Here we look at 16 gold-doped crystals that contain tellurium. For each one, the table gives the distance to the site's neighbours and change in volume per atom, calculated with PBEsol using the unnamed plane-wave code.

```
crystal       crystal structure                      defect  mean distance to neighbours (Å)  change in volume (%)
Zn3Cd3TeSe5                P3m1  Au-doped, cell of 48 atoms                             2.58                 0.321
ZnCd3Te2S2                 Cmm2  Au-doped, cell of 32 atoms                             2.59                 0.335
Cd3Hg3Te5S                   Cm  Au-doped, cell of 36 atoms                             2.65                −1.072
MgZn6Te2Se5                 R3m  Au-doped, cell of 42 atoms                             2.65                 0.143
ZnCu2GeTe4                  I-4  Au-doped, cell of 40 atoms                             2.67                 0.191
Mg2Zn4Te3S3                  Cm  Au-doped, cell of 36 atoms                             2.68                −0.491
ZnTe                   wurtzite  Au-doped, cell of 36 atoms                             2.68                 0.137
Cd3Hg3Te4Se2                 Cm  Au-doped, cell of 24 atoms                             2.68                −1.443
Zn3CdHg4Te8                 R3m  Au-doped, cell of 48 atoms                             2.68                −0.940
ZnCuAgSnTe4                 I-4  Au-doped, cell of 40 atoms                             2.69                 0.129
Cu2HgSiTe4                I-42m  Au-doped, cell of 40 atoms                             2.70                −0.924
HgZnTe2                     R3m  Au-doped, cell of 28 atoms                             2.71                −0.167
CdCuAgSiTe4                 I-4  Au-doped, cell of 40 atoms                             2.72                −0.935
GeSn4Te5                     I4  Au-doped, cell of 40 atoms                             2.91                −1.314
PbTe                  rock salt  Au-doped, cell of 32 atoms                             3.01                −2.394
Sn2Pb4Te5Se                P3m1  Au-doped, cell of 36 atoms                             3.02                −1.472
```

There is a tendency here: a larger distance to the site's neighbours usually goes along with a smaller change in volume per atom. Here is one case that does not fit: the distance to the site's neighbours is 2.69 Å for Au-doped ZnCuAgSnTe4 and 2.65 Å for Au-doped Cd3Hg3Te5S, while the change in volume per atom is 0.129 % for Au-doped ZnCuAgSnTe4 and −1.072 % for Au-doped Cd3Hg3Te5S, so Au-doped ZnCuAgSnTe4 has the larger change in volume per atom of the two.